Calculated values of gap between filled and empty levels and maximum atomic spin moment are given for 9 point defects in crystals that contain gallium. The calculations used HSE06 in VASP. Before the calculations, the structures were relaxed using r2SCAN.

```json
[
  {"crystal": "GaCuSe2", "crystal structure": "I-42d", "defect": "Cr-doped, cell of 32 atoms", "gap between filled and empty levels (eV)": 0.6, "max. spin moment of an atom (μB)": 4.108},
  {"crystal": "GaFe2AgTe4", "crystal structure": "I-42m", "defect": "Li-doped, cell of 32 atoms", "gap between filled and empty levels (eV)": 0.0, "max. spin moment of an atom (μB)": 3.495},
  {"crystal": "GaInTe2", "crystal structure": "I4/mcm", "defect": "Co-doped, cell of 32 atoms", "gap between filled and empty levels (eV)": 0.5, "max. spin moment of an atom (μB)": 1.987},
  {"crystal": "GaN", "crystal structure": "zinc blende", "defect": "Pt-doped, cell of 54 atoms", "gap between filled and empty levels (eV)": 1.6, "max. spin moment of an atom (μB)": 1.434},
  {"crystal": "InGaZnO4", "crystal structure": "R3m", "defect": "N interstitial, cell of 29 atoms", "gap between filled and empty levels (eV)": 1.6, "max. spin moment of an atom (μB)": 0.542},
  {"crystal": "GaBN2", "crystal structure": "P3m1", "defect": "B vacancy, cell of 35 atoms", "gap between filled and empty levels (eV)": 0.5, "max. spin moment of an atom (μB)": 0.532},
  {"crystal": "ScAl2GaO6", "crystal structure": "R3", "defect": "Sn-doped, cell of 40 atoms", "gap between filled and empty levels (eV)": 0.9, "max. spin moment of an atom (μB)": 0.358},
  {"crystal": "Li3AlGa2O6", "crystal structure": "C2/m", "defect": "Li vacancy (site 2 of 2), cell of 35 atoms", "gap between filled and empty levels (eV)": 0.2, "max. spin moment of an atom (μB)": 0.164},
  {"crystal": "GaInAs2", "crystal structure": "R3m", "defect": "As-on-In antisite, cell of 28 atoms", "gap between filled and empty levels (eV)": 0.3, "max. spin moment of an atom (μB)": 0.000}
]
```

A similar maximum atomic spin moment does not mean a similar gap between filled and empty levels. For the N interstitial in InGaZnO4 and the B vacancy in GaBN2 the maximum atomic spin moment is 0.542 μB and 0.532 μB, but the gap between filled and empty levels is 1.6 eV and 0.5 eV. The data show no evident relation between the maximum atomic spin moment and the gap between filled and empty levels.